This table holds calculated Young's modulus, formation energy and bulk modulus of 12 crystals of space group C2/m. Method: PET-OMat-S, program: UPET 0.3.1.

```
crystal,Young's modulus (GPa),formation energy (eV/atom),bulk modulus (GPa)
Ta5CrC6,409.3,-0.484,305.5
V2W3,224.3,-0.064,246.5
MnPtS2,55.1,-0.369,76.0
MnPbS2,70.7,-0.488,61.2
ZrTa2CrW2,192.5,0.159,208.1
NbAl6Co,161.4,-0.272,122.2
Mg4ZnPd,64.8,-0.297,49.8
Sc4GaN5,305.2,-1.558,192.0
Hf2VC3,412.7,-0.742,244.3
Ge3Sn2S5,73.7,-0.284,45.6
ZrTa4C5,458.3,-0.721,291.4
Sc4AlGaN6,318.1,-1.463,201.1
```

- Where the bulk modulus is higher, the Young's modulus is usually higher too.
- MnPtS2 does not fit this trend. Its bulk modulus is higher than that of Ge3Sn2S5 (76.0 GPa against 45.6 GPa), yet its Young's modulus is lower (55.1 GPa against 73.7 GPa).
- The tendency also fails for V2W3 and Sc4AlGaN6. With 246.5 GPa against 201.1 GPa, V2W3 has the higher bulk modulus, while its Young's modulus is lower: 224.3 GPa against 318.1 GPa.